## Minimum direct gaps of crystals that contain fluorine

Calculated values of the minimum direct gaps are reported for 14 crystals that contain fluorine. The unnamed code was used throughout, with r2SCAN as the method. The mean atomic mass in the table is not a result of the calculations but follows directly from the chemical formula.

```
crystal           structure  minimum direct gap (eV)  mean atomic mass (u)
PbF2               fluorite                      5.1                    82
CsBrF                I4/mmm                      3.0                    77
Cs2AgBiF6             Fm-3m                      4.0                    70
MnTlF3     cubic perovskite                      2.9                    63
SrF2               fluorite                      7.7                    42
Rb2GeF6               P-3m1                      7.3                    40
ZnF2                anatase                      5.1                    34
KF              zinc blende                      6.0                    29
CaF2               fluorite                      8.3                    26
CrF6                    R-3                      2.2                    24
NaMgF3     cubic perovskite                      7.5                    21
NaHF2                  R-3m                      7.9                    15
LiF               rock salt                     10.3                    13
LiF               CsCl type                      9.6                    13
```

The minimum direct gap ranges from 2.2 eV for CrF6 to 10.3 eV for LiF (rock salt). Crystals with a larger minimum direct gap tend to have a lower mean atomic mass. Contrary to this tendency, SrF2 has a larger minimum direct gap than CrF6 (7.7 eV against 2.2 eV), while its mean atomic mass is higher (42 u against 24 u).